**Exercise: maximum atomic spin moments across crystals that contain cobalt**

Using SIESTA with LDA, maximum atomic spin moments were computed for 19 crystals that contain cobalt, and these values make up the table below. Before these calculations, all structures were relaxed with a different method, PBE. The mean atomic mass is not a calculated result: it follows directly from the formula.

```
crystal	mean atomic mass (u)	max. spin moment of an atom (μB)
VCo2MoSi2 (P-4m2)	53.5	0.365
FeCo7Ni8 (Fmmm)	58.6	2.645
Co2NiPt (Cmmm)	92.9	1.673
Co3Ir2 (Immm)	112.2	1.517
CoMo (CsCl type)	77.4	1.232
LiCoPO4 (Pnma)	23.0	2.560
AlCo3 (P-3m1)	50.9	1.593
Co2B (I4/mcm)	42.9	0.862
Co2Ru (C2/m)	73.0	1.123
CoCu2Ag3 (P4mm)	84.9	1.543
MnFeCoNi2 (Pm)	57.4	2.755
VCoCu (I4mm)	57.8	0.000
CoPdB (Fmmm)	58.7	0.932
Co10Ag3Pd (Pm)	72.8	1.694
CoMo (P4/mmm)	77.4	1.718
Fe2CoNi2 (Cm)	57.6	2.574
Ti2Nb2Co5Ni (P4/mmm)	63.5	0.684
Fe2Co3Ni3 (Pmmm)	58.1	2.627
AlCo (R-3m)	43.0	1.249
```

Reading down the column, MnFeCoNi2 has the largest maximum atomic spin moment, 2.755 μB, and VCoCu the smallest, 0.000 μB. Within this table, maximum atomic spin moment and mean atomic mass show no clear relation. Among the crystals, 4 contain iron. Their mean maximum atomic spin moment is 2.650 μB, while that of the others is 1.250 μB.